**Computed minimum direct gaps for crystals that contain germanium**

The following table contains the minimum direct gaps of 10 crystals that contain germanium. These values were obtained by calculation with PBEsol0, run in VASP. These calculations were based on structures that had earlier been relaxed with PBEsol. The mean atomic mass given in the table was not a result of the calculations but followed from the chemical formula.

```
crystal        structure  minimum direct gap (eV)  mean atomic mass (u)
Mg2GeSnO6             R3                      5.1                    34
ZrGeO4              Cmmm                      3.7                    38
TiGeO4              Cmmm                      3.6                    31
GeSnO4              Cmmm                      3.4                    43
HfNiGe      half-Heusler                      2.3                   103
Cs2GeI3Cl3           R3m                      1.8                    92
Si3GeSnC3             C2                      1.7                    39
Ge3P4               P31c                      1.4                    49
SiGeSn2              R3m                      1.0                    85
Ge3Sb4              P31c                      0.8                   101
```

- Crystals with a larger minimum direct gap tended to have a lower mean atomic mass.
- This tendency did not hold for HfNiGe and Ge3P4. Although HfNiGe had the larger minimum direct gap (2.3 eV against 1.4 eV), its mean atomic mass of 103 u was higher than the 49 u of Ge3P4.
- The largest minimum direct gap in the table was that of Mg2GeSnO6 (5.1 eV), and the smallest was that of Ge3Sb4 (0.8 eV).
- Averaged over the 4 crystals that contain oxygen, the minimum direct gap was 4.0 eV, and over the remaining ones 1.5 eV.